I calculated the mean nearest-neighbour distance, band gap, formation energy and density for 17 crystals that contain arsenic with SCAN, using GPAW, and list the results below. The calculations do not establish that each of these crystals can be made, and some of them are purely hypothetical.

```json
[
  {"crystal": "WAs", "structure": "I4_1md", "mean nearest-neighbour distance (Å)": 2.5361, "band gap (eV)": 0.0, "formation energy (eV/atom)": 0.222, "density (g/cm³)": 13.56},
  {"crystal": "TaAs", "structure": "I4_1md", "mean nearest-neighbour distance (Å)": 2.5916, "band gap (eV)": 0.0, "formation energy (eV/atom)": -0.578, "density (g/cm³)": 12.50},
  {"crystal": "B2SbAs", "structure": "P-4m2", "mean nearest-neighbour distance (Å)": 2.1427, "band gap (eV)": 1.0, "formation energy (eV/atom)": 0.198, "density (g/cm³)": 5.76},
  {"crystal": "Ga2SbAs", "structure": "P3m1", "mean nearest-neighbour distance (Å)": 2.5109, "band gap (eV)": 0.0, "formation energy (eV/atom)": -0.227, "density (g/cm³)": 5.45},
  {"crystal": "GaAs", "structure": "wurtzite", "mean nearest-neighbour distance (Å)": 2.4534, "band gap (eV)": 0.7, "formation energy (eV/atom)": -0.370, "density (g/cm³)": 5.26},
  {"crystal": "AlGa3SbAs3", "structure": "P3m1", "mean nearest-neighbour distance (Å)": 2.4838, "band gap (eV)": 0.0, "formation energy (eV/atom)": -0.306, "density (g/cm³)": 4.97},
  {"crystal": "AlGa4As5", "structure": "I-4", "mean nearest-neighbour distance (Å)": 2.4546, "band gap (eV)": 1.1, "formation energy (eV/atom)": -0.425, "density (g/cm³)": 4.95},
  {"crystal": "Li4Zn4As3P", "structure": "P-43m", "mean nearest-neighbour distance (Å)": 2.5074, "band gap (eV)": 1.3, "formation energy (eV/atom)": -0.580, "density (g/cm³)": 4.54},
  {"crystal": "Al3InSb2As2", "structure": "Pmm2", "mean nearest-neighbour distance (Å)": 2.5561, "band gap (eV)": 0.7, "formation energy (eV/atom)": -0.333, "density (g/cm³)": 4.51},
  {"crystal": "Be2SiGeAs4", "structure": "I-4", "mean nearest-neighbour distance (Å)": 2.2877, "band gap (eV)": 0.8, "formation energy (eV/atom)": -0.268, "density (g/cm³)": 4.50},
  {"crystal": "CaCdAsI", "structure": "P-6m2", "mean nearest-neighbour distance (Å)": 2.9180, "band gap (eV)": 0.0, "formation energy (eV/atom)": -0.722, "density (g/cm³)": 4.28},
  {"crystal": "Al2Ga2As3P", "structure": "P-4m2", "mean nearest-neighbour distance (Å)": 2.4270, "band gap (eV)": 1.5, "formation energy (eV/atom)": -0.524, "density (g/cm³)": 4.20},
  {"crystal": "BaMg2As2", "structure": "P-3m1", "mean nearest-neighbour distance (Å)": 2.8299, "band gap (eV)": 1.4, "formation energy (eV/atom)": -1.099, "density (g/cm³)": 4.12},
  {"crystal": "KSr2AsI2", "structure": "P-6m2", "mean nearest-neighbour distance (Å)": 3.3079, "band gap (eV)": 1.3, "formation energy (eV/atom)": -1.647, "density (g/cm³)": 3.94},
  {"crystal": "SrMg2As2", "structure": "P-3m1", "mean nearest-neighbour distance (Å)": 2.7790, "band gap (eV)": 1.7, "formation energy (eV/atom)": -1.115, "density (g/cm³)": 3.80},
  {"crystal": "NaSrAs", "structure": "half-Heusler", "mean nearest-neighbour distance (Å)": 3.1149, "band gap (eV)": 1.8, "formation energy (eV/atom)": -0.997, "density (g/cm³)": 3.31},
  {"crystal": "Al3As2P", "structure": "I-4m2", "mean nearest-neighbour distance (Å)": 2.4185, "band gap (eV)": 1.8, "formation energy (eV/atom)": -0.651, "density (g/cm³)": 3.29}
]
```

I find the largest value of density for WAs, 13.56 g/cm³, and the smallest for Al3As2P, 3.29 g/cm³. Where the density is higher, the band gap tends to be smaller. B2SbAs goes against this. Its density is higher than that of CaCdAsI (5.76 g/cm³ against 4.28 g/cm³), yet its band gap is larger (1.0 eV against 0.0 eV). With density values of 4.28 g/cm³ and 4.20 g/cm³, CaCdAsI and Al2Ga2As3P are almost equal in this respect, yet their band gap differs clearly: 0.0 eV against 1.5 eV.